Calculations with r2SCAN in VASP 6.6.1 provide the lattice parameter c and bulk modulus of the 6 crystals of space group P-62m gathered in the table below.

```json
[
  {"crystal": "Al6Sb5As", "c (Å)": 6.27, "bulk modulus (GPa)": 68.74},
  {"crystal": "YAgGe", "c (Å)": 4.21, "bulk modulus (GPa)": 91.12},
  {"crystal": "Mg4AsBr5", "c (Å)": 5.45, "bulk modulus (GPa)": 30.78},
  {"crystal": "Mg4AsCl5", "c (Å)": 5.15, "bulk modulus (GPa)": 36.89},
  {"crystal": "YAgSi", "c (Å)": 4.19, "bulk modulus (GPa)": 94.70},
  {"crystal": "Mg4AsBr3Cl2", "c (Å)": 5.43, "bulk modulus (GPa)": 34.39}
]
```

The bulk modulus and the lattice parameter c tend to run in opposite directions: where the bulk modulus is higher, the lattice parameter c is mostly smaller. Compare Al6Sb5As and Mg4AsBr3Cl2. Although the bulk modulus of Al6Sb5As is higher (68.74 GPa against 34.39 GPa), its lattice parameter c (6.27 Å) is larger than the 5.43 Å of Mg4AsBr3Cl2. Among the 3 crystals that contain magnesium, the bulk modulus is 34.02 GPa on average, while the remaining crystals give a mean of 84.85 GPa.